# Crystals of space group P4/mmm: calculated density and Poisson's ratio

Using VASP with PBEsol, I obtained density and Poisson's ratio for 10 crystals of space group P4/mmm. These are listed in the table.

| crystal | density (g/cm³) | Poisson's ratio |
|---|---|---|
| Al2RhMo | 7.482 | 0.28 |
| TiTa2Mo3 | 12.047 | 0.38 |
| LaPbS2 | 6.736 | 0.34 |
| Lu2ScAlO6 | 7.807 | 0.26 |
| Y2InCu | 6.355 | 0.30 |
| Ga2FePt | 12.463 | 0.38 |
| Nb2Cu | 7.887 | 0.40 |
| Cs2CuSbF6 | 4.878 | 0.30 |
| HfWC2 | 14.501 | 0.23 |
| NiIr3 | 19.977 | 0.26 |

The highest density in the table belongs to NiIr3 (19.977 g/cm³), the lowest to Cs2CuSbF6 (4.878 g/cm³). Within this set, the density does not follow the Poisson's ratio in any recognizable manner. The mean density is 6.373 g/cm³ for the 3 crystals that contain copper and 11.573 g/cm³ for those that do not.